**Calculated bulk modulus, c-axis phonon-limited electron mobility at 300 K and shear modulus for crystals of two elements**

Calculations with r2SCAN, performed in VASP, provide the bulk modulus, c-axis phonon-limited electron mobility at 300 K and shear modulus of the 10 crystals of two elements tabulated below. Mobilities combine HSE06 bands (VASP) with GGA electron–phonon couplings (Quantum ESPRESSO).

<table>
<tr><th>crystal</th><th>structure</th><th>bulk modulus (GPa)</th><th>c-axis phonon-limited electron mobility at 300 K (cm²/(V s))</th><th>shear modulus (GPa)</th></tr>
<tr><td>AlN</td><td>P4_2/mnm</td><td>200.27</td><td>1099</td><td>108</td></tr>
<tr><td>ScN</td><td>P6_3/mmc</td><td>171.04</td><td>445</td><td>75</td></tr>
<tr><td>YN</td><td>P6_3/mmc</td><td>137.65</td><td>227</td><td>55</td></tr>
<tr><td>InO</td><td>I4/mmm</td><td>96.30</td><td>1151</td><td>27</td></tr>
<tr><td>Si7Sn</td><td>P-4m2</td><td>87.53</td><td>110</td><td>60</td></tr>
<tr><td>MgS</td><td>NiAs type</td><td>80.58</td><td>133</td><td>49</td></tr>
<tr><td>AlAs</td><td>P4_2/mnm</td><td>69.75</td><td>543</td><td>23</td></tr>
<tr><td>SiS2</td><td>I-42d</td><td>30.44</td><td>155</td><td>22</td></tr>
<tr><td>GeS2</td><td>I-42d</td><td>24.38</td><td>21</td><td>17</td></tr>
<tr><td>SiTe2</td><td>I-42d</td><td>17.50</td><td>87</td><td>12</td></tr>
</table>

As a rule, though not without exceptions, a higher c-axis phonon-limited electron mobility at 300 K is accompanied by a higher bulk modulus. Against this tendency, InO has a higher c-axis phonon-limited electron mobility at 300 K than ScN (1151 cm²/(V s) and 445 cm²/(V s)) but a lower bulk modulus (96.30 GPa and 171.04 GPa). Of all crystals listed, InO shows the highest c-axis phonon-limited electron mobility at 300 K (1151 cm²/(V s)). At the other end of the range stands GeS2, with 21 cm²/(V s). Taken as a group, the 3 crystals that contain sulfur have a mean c-axis phonon-limited electron mobility at 300 K of 103 cm²/(V s), against 523 cm²/(V s) for the rest of the table.